The following table gives ionisation energy and band gap for each of 11 sheets that contain tin, as calculated at the HSE06@PBE level in GPAW. These calculations start from structures that had previously been relaxed with PBE.

```
crystal    ionisation energy (eV)  band gap (eV)
SnO2                          9.7           4.09
GeSnSe4                       6.3           0.78
SnPbO2                        5.3           3.31
ZrHfSnS6                      7.2           1.64
SnPbI4                        6.5           2.76
SnPbBr4                       7.1           2.99
ZrSnF6                        7.8           6.48
SnTe                          4.3           1.01
SnPbCl4                       7.4           3.35
SnS                           5.0           1.99
SiGeSn2S8                     7.0           1.50
```

When the crystals are compared pairwise, the one with the higher ionisation energy mostly has the larger band gap too. Not every pair follows the rule. For ZrHfSnS6 the ionisation energy is 7.2 eV and for SnPbO2 it is 5.3 eV, yet the band gap of ZrHfSnS6 (1.64 eV) is smaller than that of SnPbO2 (3.31 eV). The largest band gap in the table belongs to ZrSnF6, at 6.48 eV, and the smallest to GeSnSe4, at 0.78 eV.